**Table of formation energy, density and mean nearest-neighbour distance for crystals that contain cadmium**

Values of formation energy, density and mean nearest-neighbour distance for 20 crystals that contain cadmium are given below. They were computed with VASP 6.6.1 using rev-vdW-DF2.

| crystal | structure | formation energy (eV/atom) | density (g/cm³) | mean nearest-neighbour distance (Å) |
|---|---|---|---|---|
| CdPbTeSe | P-6m2 | -0.26 | 5.7 | 2.8167 |
| Cd4TeSe3 | P4/mmm | -0.41 | 6.9 | 2.8337 |
| In2CdSnO6 | P-3m1 | -1.48 | 6.8 | 2.1321 |
| ZnCdO2 | Pmmm | -1.04 | 7.0 | 2.1408 |
| HgCdTe2 | C2/m | -0.14 | 6.9 | 2.8466 |
| CdSiSb2 | R3m | 0.22 | 5.1 | 2.6519 |
| CdWMoO6 | P-42_1m | -1.92 | 7.2 | 1.9516 |
| CdPbCl4 | P2/m | -1.23 | 4.6 | 2.7146 |
| Cd2Si2Te3S3 | C2/m | -0.22 | 5.3 | 2.5038 |
| Mg2CdGeS4 | Cm | -1.03 | 3.9 | 2.5626 |
| CdPbSe2 | Pmn2_1 | -0.40 | 7.2 | 2.7483 |
| CdPbS2 | Amm2 | -0.50 | 6.7 | 2.6949 |
| ZnCdGeO3 | P4mm | -0.97 | 5.6 | 2.1107 |
| CdSn2O3 | Cmme | -1.23 | 6.2 | 2.2014 |
| CdHgH2F2 | Cmmm | -0.69 | 6.9 | 2.0949 |
| Zn3CdO4 | Cmm2 | -1.15 | 7.0 | 2.1858 |
| Cd2PCl | P4mm | -0.35 | 5.0 | 2.6445 |
| Ga2CdSnO6 | P-3m1 | -1.67 | 6.2 | 1.9749 |
| CdCoCl4 | C2/m | -0.93 | 3.9 | 2.4779 |
| Cd2TeSe | P4/mmm | -0.35 | 7.0 | 2.9463 |

In most cases, the higher the formation energy, the larger the mean nearest-neighbour distance. CdHgH2F2 departs from the tendency relative to CdPbCl4: formation energy -0.69 eV/atom against -1.23 eV/atom, mean nearest-neighbour distance 2.0949 Å against 2.7146 Å. Its mean nearest-neighbour distance is thus smaller although its formation energy is higher. A further exception is CdSiSb2, which has the higher formation energy (0.22 eV/atom against -0.41 eV/atom for Cd4TeSe3), yet its mean nearest-neighbour distance is smaller than that of Cd4TeSe3 (2.6519 Å against 2.8337 Å). Crystals that contain oxygen (7 entries) have a mean formation energy of -1.35 eV/atom, the others one of -0.48 eV/atom. Formation energy: maximum 0.22 eV/atom for CdSiSb2, minimum -1.92 eV/atom for CdWMoO6.